Computed minimum direct gap and electron affinity for a set of films with (110) faces that contain selenium

Each row gives the calculated minimum direct gap and electron affinity for one of 7 films with (110) faces that contain selenium. The calculations used LDA, run in GPAW 26.7.0. Relaxation of the structures was done separately, with r2SCAN, before the present calculations.

| crystal | crystal structure | film | minimum direct gap (eV) | electron affinity (eV) |
|---|---|---|---|---|
| Pb2TeSe(110) | P4mm | 12.7 Å | 0.743 | 4.1 |
| Pb2SeS(110) | P4/mmm | 12.0 Å | 1.064 | 3.7 |
| MgSe(110) | zinc blende | 16.8 Å | 2.544 | 3.9 |
| InCuSe2(110) | I-42d | 6.1 Å | 0.914 | 4.7 |
| ZnSe(110) | zinc blende | 12.0 Å | 1.545 | 4.3 |
| SnSeS(110) | Imma | 8.0 Å | 0.573 | 5.2 |
| HgSe(110) | zinc blende | 13.0 Å | 0.258 | 5.2 |

Crystals with a larger electron affinity tend to have a smaller minimum direct gap. MgSe(110) and Pb2SeS(110) depart from this. MgSe(110) has the larger electron affinity (3.9 eV against 3.7 eV), yet its minimum direct gap is larger (2.544 eV against 1.064 eV). The largest minimum direct gap in the table belongs to MgSe(110) (2.544 eV), the smallest to HgSe(110) (0.258 eV).